# Computed formation energy, volume per atom, density and minimum direct gap of crystals of space group P4/mmm

The table lists the formation energy, volume per atom, density and minimum direct gap of 9 crystals of space group P4/mmm, which we calculate with PBEsol in GPAW.

```
crystal     formation energy (eV/atom)  volume per atom (Å³)  density (g/cm³)  minimum direct gap (eV)
ZrHfO4                         -3.5053                10.734             8.60                      3.4
Ba3Zr2TiO9                     -3.3043                13.973             6.23                      2.0
LuNbPb2O6                      -2.2084                14.108             9.16                      0.5
HfSnSO2                        -1.9227                17.013             7.05                      0.6
NaTlCl2                        -1.3257                23.588             5.25                      3.1
CsRbCa2Cl6                     -2.3287                30.419             2.79                      5.4
Cs2GePbBr6                     -1.3267                36.796             4.63                      0.6
CsRbCa2I6                      -1.7648                44.958             3.92                      3.8
KBaI2Br                        -1.7917                54.649             3.10                      3.4
```

Crystals with a higher density mostly have a smaller minimum direct gap. ZrHfO4 and Cs2GePbBr6 run against this tendency: ZrHfO4 has the higher density of the two (8.60 g/cm³ against 4.63 g/cm³), yet its minimum direct gap, 3.4 eV, is larger than that of Cs2GePbBr6, 0.6 eV. Averaged over the 4 crystals that contain oxygen, the minimum direct gap comes to 1.6 eV, against 3.3 eV for the rest. The minimum direct gap reaches its maximum for CsRbCa2Cl6 (5.4 eV) and its minimum for LuNbPb2O6 (0.5 eV).